**Crystals that contain niobium: calculated mean nearest-neighbour distance and density of states near the Fermi level**

Calculations with SIESTA 5.4.2 at the vdW-DF-C09 level yielded the mean nearest-neighbour distance and density of states near the Fermi level reported below for 8 crystals that contain niobium. The column of mean atomic masses is derived from the formulas and is not a result of the calculations.

```
crystal,structure,mean atomic mass (u),mean nearest-neighbour distance (Å),DOS within 0.2 eV of the Fermi level (states/eV per atom)
TiNbO4,Cmmm,34.13,1.9805,0.547
HfTiNbN3,Imm2,60.21,2.1638,0.365
NbWS4,P-6m2,67.50,2.4418,0.430
NbCoSe4,P-6m2,77.95,2.5046,0.781
Nb2TeS3,P3m1,68.27,2.5293,0.972
Nb3AlPtMo3,Pmm2,98.58,2.5841,1.155
NbTe2,CdI2 type,116.04,2.8068,0.673
NbTe2,P6_3/mmc,116.04,2.8106,1.045
```

A larger mean nearest-neighbour distance is mostly found in crystals whose mean atomic mass is also higher. This trend does not hold for every pair, however. Of NbCoSe4 and Nb2TeS3, NbCoSe4 has the higher mean atomic mass (77.95 u against 68.27 u), yet its mean nearest-neighbour distance (2.5046 Å) is smaller than that of Nb2TeS3 (2.5293 Å). The largest mean nearest-neighbour distance in the table is found for NbTe2 (P6_3/mmc), at 2.8106 Å, and the smallest for TiNbO4, at 1.9805 Å.